**Crystals of space group P3m1: net spin moment per atom and formation energy**

For 15 crystals of space group P3m1 we calculated the net spin moment per atom and formation energy with PBE, using GPAW, and collected the results in the table below. No calculation went into the mean atomic mass. It is derived from the formula of each crystal.

```
crystal       net moment per atom (μB)  formation energy (eV/atom)  mean atomic mass (u)
Mg2Co3HgO6                        0.52                       -1.21                  43.5
MnHgS2                            1.25                       -0.33                  79.9
MnZn5O6                           0.41                       -1.38                  39.8
Nb3Mn8Al                          0.08                       -0.23                  62.1
VMoN2                             0.06                       -0.74                  43.7
MnCd2NiS4                         0.79                       -0.44                  58.3
ZnCoTe2                           0.52                       -0.08                  94.9
Co3Ag2Ru                          0.78                        0.26                  82.3
MnCd4S5                           0.50                       -0.62                  66.5
Co3Ru3WMo                         0.10                       -0.01                  95.0
MnZnS2                            1.25                       -0.64                  46.1
AlCoPt                            0.25                       -0.30                  93.7
MgCo7O8                           1.31                       -0.86                  35.3
MnCdS2                            1.25                       -0.57                  57.9
Al7Co2Ni2Cu4                      0.23                       -0.14                  45.2
```

Sorting by net spin moment per atom does not put the crystals in any recognisable order of formation energy. The net spin moment per atom ranges from 0.06 μB for VMoN2 to 1.31 μB for MgCo7O8. MnCd2NiS4 and Co3Ag2Ru have nearly the same net spin moment per atom (0.79 μB and 0.78 μB) but clearly different formation energies: -0.44 eV/atom and 0.26 eV/atom.